### Calculated mean nearest-neighbour distance, density, shear modulus and bulk modulus of crystals of space group Amm2

For 10 crystals of space group Amm2, I calculated the mean nearest-neighbour distance, density, shear modulus and bulk modulus with SevenNet-0, using SevenNet. The values are collected below.

```
crystal        mean nearest-neighbour distance (Å)  density (g/cm³)  shear modulus (GPa)  bulk modulus (GPa)
Zr2HfTi3Al2Ni                               2.6939             6.23                17.44               100.7
CeGd3O4                                     2.3194             7.20                19.96                98.6
ScTaPb2O6                                   2.0607             8.58                41.71               101.0
HfTiSi4                                     2.5484             6.03                45.16               130.8
Ba2NbInO6                                   2.1667             6.28                51.74               100.4
BaSrTa2O6                                   2.1923             8.08                52.62               126.3
CaHf2PbO6                                   2.1279             8.36                63.01               124.3
FeCoB2                                      1.9611             7.21                92.88               275.7
Ta2VN3                                      2.1767            12.08               130.08               317.4
Ta2NbVN4                                    2.1772            10.96               133.60               341.3
```

Of the crystals listed, Ta2VN3 has the highest density, at 12.08 g/cm³, while HfTiSi4 has the lowest, at 6.03 g/cm³. As a rule, though not without exceptions, a higher shear modulus goes together with a higher density in this table. An exception is FeCoB2: its shear modulus (92.88 GPa) is higher than that of ScTaPb2O6 (41.71 GPa), yet its density (7.21 g/cm³) is lower than that of ScTaPb2O6 (8.58 g/cm³).